Listed here are 16 crystals of four elements together with their band gap and refractive index, each obtained from a PBEsol calculation in the unnamed code.

| crystal | structure | band gap (eV) | long-wavelength refractive index |
|---|---|---|---|
| Li2CdGeS4 | Pmn2_1 | 2.3 | 2.253 |
| TaCu3Se2S2 | Cmm2 | 1.6 | 2.650 |
| ZrHfSn2O8 | Pmm2 | 2.9 | 1.757 |
| Cs2AgSbCl6 | Fm-3m | 1.1 | 2.206 |
| BaCaTi2O6 | Amm2 | 2.2 | 2.439 |
| CdSbS2Br | C2/m | 1.6 | 3.022 |
| Mg2ZnHgS4 | I-42m | 1.7 | 2.388 |
| Ba3HfTi2O9 | Cmmm | 2.1 | 2.437 |
| Ca2MgHg3O6 | C2/m | 2.3 | 2.132 |
| Y2Au2SO3 | Pm | 2.0 | 2.537 |
| HfSiSn2O8 | Cmmm | 2.2 | 2.115 |
| RbKAl2Br8 | Cmmm | 2.2 | 1.892 |
| MgSn2TeO6 | Fm-3m | 2.1 | 2.554 |
| Mg3Be2CdTe6 | Cm | 2.1 | 2.602 |
| KLaTi2O6 | Amm2 | 1.9 | 2.535 |
| Ac2BrClO2 | P4mm | 4.1 | 2.086 |

No crystal here exceeds CdSbS2Br in refractive index, and none falls below ZrHfSn2O8, whose value of 1.757 compares with 3.022 for CdSbS2Br. The band gap and the refractive index largely move against each other, and a lower refractive index is found mostly among the crystals whose band gap is larger. Among the crystals that break the pattern are MgSn2TeO6 and Cs2AgSbCl6, where a larger band gap for MgSn2TeO6 (2.1 eV against 1.1 eV) goes with a higher refractive index (2.554 against 2.206).

PBEsol typically underestimates band gaps compared with measurement.